Calculated effective hole mass and band gap for crystals that contain oxygen

For 12 crystals that contain oxygen, we calculated the effective hole mass and band gap with PBE, running CP2K. Here is what came out. Before these calculations, we relaxed all structures with PBEsol.

```
crystal           hole mass (mₑ)  band gap (eV)
ZnO (wurtzite)             0.436          0.802
ZrTiPb2O6 (I4/m)           0.683          2.054
CaHfO2 (R3m)               1.294          0.422
Si3GeO8 (Cmmm)             1.299          3.735
CeO2 (fluorite)            1.459          2.005
Cu2SeSO8 (Amm2)            1.832          0.498
Hf2SiSnO8 (Pm)             1.911          2.819
Hf3TiO8 (Immm)             1.913          2.572
Lu2YTiO6 (R32)             1.949          0.362
Ti3SiO8 (C2/m)             2.193          1.450
RbO (Immm)                 2.617          1.890
Na2AlCoO4 (C2/m)           4.611          1.270
```

Across these crystals, the effective hole mass does not follow the band gap in any obvious direction. If we take only the 3 crystals that contain silicon, their mean band gap is 2.668 eV, while the rest of the table averages 1.319 eV.

Band gaps from PBE usually fall short of the measured values. Not every crystal in this list is known to be makeable, and calculations like these cannot tell us. Some exist only on paper.